**The minimum direct gap and effective electron mass of crystals that contain caesium**

Using VASP 6.6.1 at the r2SCAN+rVV10 level, we obtain the minimum direct gap and effective electron mass for 9 crystals that contain caesium. The table below summarizes them. All structures enter these calculations after a prior relaxation with r2SCAN. The calculations do not produce the mean atomic mass. We obtain it from the formula.

```
crystal     structure  mean atomic mass (u)  minimum direct gap (eV)  electron mass (mₑ)
CsSnI2Br       P4/mmm                   117                     0.43                0.09
CsNiI3       P6_3/mmc                   114                     1.50                1.89
CsLaSn2O6      P4/mmm                    61                     1.98                0.21
CsMnI3       P6_3/mmc                   114                     2.79                1.87
CsPbBr3          Pnma                   116                     3.35                0.70
Cs4ZnHgCl8         Pm                    77                     3.50                0.87
CsMgI3       P6_3/mmc                   108                     3.78                0.58
Cs2LiLuCl6       R-3m                    66                     5.85                1.44
CsAsF6            R-3                    40                     6.67                0.85
```

A higher mean atomic mass tends to go with a smaller minimum direct gap in this table. One exception concerns CsMgI3 and CsLaSn2O6: CsMgI3 has the higher mean atomic mass, 108 u compared with 61 u, but its minimum direct gap, 3.78 eV, is larger than the 1.98 eV of CsLaSn2O6. Among these crystals, CsAsF6 has the largest minimum direct gap, 6.67 eV, and CsSnI2Br the smallest, 0.43 eV. Consider CsSnI2Br and CsPbBr3. Their mean atomic mass nearly coincides at 117 u and 116 u, while the minimum direct gap takes the distinct values 0.43 eV and 3.35 eV. The 4 crystals that contain iodine have a mean minimum direct gap of 2.12 eV, the others one of 4.27 eV.